Table: electron affinity, surface energy and minimum direct gap for films with (11-20) faces that contain sulfur

All values below come from PBE calculations in CP2K and give the electron affinity, surface energy and minimum direct gap of 10 films with (11-20) faces that contain sulfur.

| crystal | crystal structure | film | electron affinity (eV) | surface energy (J/m²) | minimum direct gap (eV) |
|---|---|---|---|---|---|
| Zn2SeS(11-20) | R3m | 4.0 Å | 3.381 | 0.3 | 2.646 |
| Zn5Se2S3(11-20) | R3m | 7.9 Å | 3.737 | 0.3 | 2.251 |
| MgCdSeS(11-20) | R3m | 8.4 Å | 3.989 | 0.4 | 2.170 |
| SrCaTeS(11-20) | R3m | 8.8 Å | 2.352 | 0.6 | 1.990 |
| CdS(11-20) | wurtzite | 8.4 Å | 4.191 | 0.3 | 1.877 |
| Al2CS(11-20) | P3m1 | 6.9 Å | 3.195 | 1.1 | 1.613 |
| Ga2S3(11-20) | R-3c | 12.4 Å | 5.120 | 0.1 | 1.195 |
| CdHgTeS(11-20) | R3m | 8.9 Å | 4.396 | 0.1 | 1.019 |
| CdHgS2(11-20) | R3m | 10.5 Å | 4.772 | 0.3 | 0.977 |
| LiNbS3(11-20) | R3c | 12.6 Å | 5.282 | 0.3 | 0.906 |

Crystals with a larger minimum direct gap tend to have a smaller electron affinity. Exceptions exist, among them MgCdSeS(11-20) and Al2CS(11-20). The minimum direct gap of MgCdSeS(11-20) is larger (2.170 eV versus 1.613 eV), while its electron affinity is larger (3.989 eV versus 3.195 eV). A further exception involves Zn2SeS(11-20) and SrCaTeS(11-20). Of the two, Zn2SeS(11-20) has the larger minimum direct gap (2.646 eV versus 1.990 eV) and yet the larger electron affinity (3.381 eV versus 2.352 eV).